This entry gives the calculated net spin moment per atom and density of states near the Fermi level for 9 films that contain cobalt, obtained with PBEsol in FLEUR.

<table>
<tr><th>crystal</th><th>crystal structure</th><th>film</th><th>net moment per atom (μB)</th><th>DOS within 0.2 eV of the Fermi level (states/eV per atom)</th></tr>
<tr><td>CoNi2Cu2Ru(100)</td><td>–</td><td>12 Å, Ru at the surface</td><td>0.5</td><td>1.01</td></tr>
<tr><td>CoPd3Pt2(101)</td><td>–</td><td>14 Å, Co at the surface</td><td>0.5</td><td>1.52</td></tr>
<tr><td>CoPt3(111)</td><td>–</td><td>11 Å, Co at the surface</td><td>0.7</td><td>1.46</td></tr>
<tr><td>Fe2Co3Pt15(111)</td><td>–</td><td>11 Å, Fe at the surface</td><td>0.8</td><td>1.38</td></tr>
<tr><td>Co2Pd3(111)</td><td>–</td><td>11 Å, Co at the surface</td><td>1.0</td><td>1.22</td></tr>
<tr><td>Co2Pd(0001)</td><td>–</td><td>12 Å, Pd at the surface</td><td>1.2</td><td>0.88</td></tr>
<tr><td>Co5Ir2(110)</td><td>–</td><td>9 Å, Ir at the surface</td><td>1.2</td><td>1.36</td></tr>
<tr><td>Fe2Co(010)</td><td>–</td><td>8 Å, Fe at the surface</td><td>2.3</td><td>0.93</td></tr>
<tr><td>Fe3Co(110)</td><td>P4/mmm</td><td>7.9 Å</td><td>2.4</td><td>0.81</td></tr>
</table>

- At 1.52 states/eV per atom, the density of states near the Fermi level of CoPd3Pt2(101) is the highest in the table. The lowest density of states near the Fermi level belongs to Fe3Co(110), with 0.81 states/eV per atom.
- The density of states near the Fermi level and the net spin moment per atom mostly run in opposite directions: a higher density of states near the Fermi level usually comes with a smaller net spin moment per atom.
- Fe2Co3Pt15(111) runs against this trend. Its density of states near the Fermi level is higher than that of CoNi2Cu2Ru(100) (1.38 states/eV per atom against 1.01 states/eV per atom), yet its net spin moment per atom is larger (0.8 μB against 0.5 μB).
- The 3 crystals that contain platinum have a mean density of states near the Fermi level of 1.45 states/eV per atom, the others a mean of 1.04 states/eV per atom.